**Results for films with (100) faces that contain oxygen: electron affinity, ionisation energy and minimum direct gap**

Calculations with LDA, performed in CP2K, provide the electron affinity, ionisation energy and minimum direct gap of the 16 films with (100) faces that contain oxygen tabulated below. Structural relaxation had been performed separately, with PBE, before the values reported here were computed.

| crystal | crystal structure | film | electron affinity (eV) | ionisation energy (eV) | minimum direct gap (eV) |
|---|---|---|---|---|---|
| ZrTiO4(100) | I-4m2 | 5.9 Å | 4.575 | 7.034 | 2.64 |
| KLaTi2O6(100) | I-42m | 8.3 Å | 4.105 | 6.257 | 2.16 |
| GeSnO4(100) | P-42_1m | 9.3 Å | 7.015 | 8.220 | 1.21 |
| ScInO3(100) | C2/m | 5.8 Å | 4.472 | 6.939 | 2.70 |
| TiGeO4(100) | Cmmm | 13.0 Å | 6.488 | 7.923 | 1.43 |
| CO2(100) | P4_12_12 | 4.1 Å | 3.715 | 8.401 | 4.76 |
| Na4ZrCO6(100) | C2 | 9.3 Å | 1.752 | 4.543 | 2.98 |
| TiO2(100) | P4_2/mnm | 7.0 Å | 6.151 | 8.054 | 1.90 |
| ZrSO(100) | P4/nmm | 14.4 Å | 5.003 | 6.264 | 1.26 |
| Sc4Se2SO3(100) | C2 | 4.4 Å | 3.974 | 5.556 | 1.58 |
| Mg5ZnO6(100) | C2/m | 12.8 Å | 2.345 | 5.327 | 3.15 |
| Ga2O3(100) | C2/m | 12.1 Å | 5.672 | 7.479 | 1.82 |
| YZnAsO(100) | P4/nmm | 5.9 Å | 3.407 | 3.676 | 0.27 |
| LaAlO3(100) | I4/mcm | 5.4 Å | 2.422 | 5.989 | 3.67 |
| LaAl2BiO6(100) | I-42m | 5.4 Å | 2.206 | 5.339 | 3.17 |
| Al2O3(100) | Pbcn | 7.1 Å | 2.384 | 6.388 | 4.02 |

The data suggest that electron affinity and ionisation energy are linked, in the sense that a higher ionisation energy is mostly found together with a larger electron affinity. The trend does not hold for all pairs. The electron affinity of ZrSO(100) is larger than that of CO2(100) (5.003 eV against 3.715 eV), but its ionisation energy is lower (6.264 eV against 8.401 eV).